## A comparison of mean nearest-neighbour distance and surface energy in films with (010) faces

For this report, 9 films with (010) faces were studied. Their mean nearest-neighbour distance and surface energy, as calculated with PET-OMat-S in UPET, are shown in the table.

| crystal | crystal structure | film | mean nearest-neighbour distance (Å) | surface energy (J/m²) |
|---|---|---|---|---|
| AlBN2(010) | Cm | 4.1 Å | 1.5706 | 1.89 |
| Hf2TiC3(010) | Cmmm | 13.5 Å | 2.2229 | 1.67 |
| TaNbP4(010) | Cm | 8.2 Å | 2.4258 | 1.69 |
| ZrTiSi4(010) | Amm2 | 7.2 Å | 2.5065 | 1.81 |
| Al5Cu3Ag2(010) | C2/m | 4.1 Å | 2.5213 | 0.97 |
| TiMo2(010) | Fmmm | 11.4 Å | 2.6925 | 2.36 |
| Ca2Cu(010) | Pnma | 4.1 Å | 2.7235 | 0.61 |
| Zn2CdHg2Te5(010) | Imm2 | 6.7 Å | 2.7364 | 0.18 |
| Sr3As4(010) | Fdd2 | 13.3 Å | 2.7939 | 0.44 |

Sr3As4(010) has the largest mean nearest-neighbour distance in the table (2.7939 Å), while the smallest mean nearest-neighbour distance belongs to AlBN2(010) (1.5706 Å). In most cases, a crystal with a higher surface energy has a smaller mean nearest-neighbour distance. An exception is TiMo2(010): its surface energy is higher than that of Hf2TiC3(010) (2.36 J/m² against 1.67 J/m²), yet its mean nearest-neighbour distance is larger (2.6925 Å against 2.2229 Å).